Summary of calculated mean nearest-neighbour distance, density of states near the Fermi level and surface energy in films that contain boron

This table covers 10 films that contain boron. The mean nearest-neighbour distance, density of states near the Fermi level and surface energy shown for each were computed with PBE, and the runs were done in VASP 6.6.1.

```
crystal       crystal structure    film  mean nearest-neighbour distance (Å)  DOS within 0.2 eV of the Fermi level (states/eV per atom)  surface energy (J/m²)
TaB(001)              rock salt   9.2 Å                               2.2502                                                       0.21                  2.104
Mo3B2(100)               P4/mbm  12.1 Å                               2.1389                                                       0.56                  3.029
YFe2B2(100)              I4/mmm   5.4 Å                               2.1042                                                       0.63                  2.587
VB(110)               rock salt   7.6 Å                               2.0990                                                       0.77                  3.887
AlBAs2(110)                C2/m  10.5 Å                               2.0764                                                       0.33                  0.894
Co2B(101)                I4/mcm   4.8 Å                               2.0579                                                       1.25                  2.664
TiBeB(11-20)              P-6m2   4.9 Å                               1.9923                                                       0.68                  3.358
Be2B(111)          antifluorite  10.6 Å                               1.9467                                                       0.32                  1.830
CoB(001)                   Pnma   3.9 Å                               1.8611                                                       1.25                  3.007
ScBN2(001)                 C2/m   4.9 Å                               1.6626                                                       0.15                  0.367
```

There is a tendency for the surface energy and the density of states near the Fermi level to rise together, so a higher surface energy usually comes with a higher density of states near the Fermi level. Compare TiBeB(11-20) and Co2B(101). The surface energy is higher for TiBeB(11-20) (3.358 J/m² against 2.664 J/m²), but the density of states near the Fermi level of TiBeB(11-20) is lower (0.68 states/eV per atom against 1.25 states/eV per atom), contrary to the trend. A similar surface energy does not mean a similar density of states near the Fermi level. For Mo3B2(100) and CoB(001) the surface energy is 3.029 J/m² and 3.007 J/m², but the density of states near the Fermi level is 0.56 states/eV per atom and 1.25 states/eV per atom.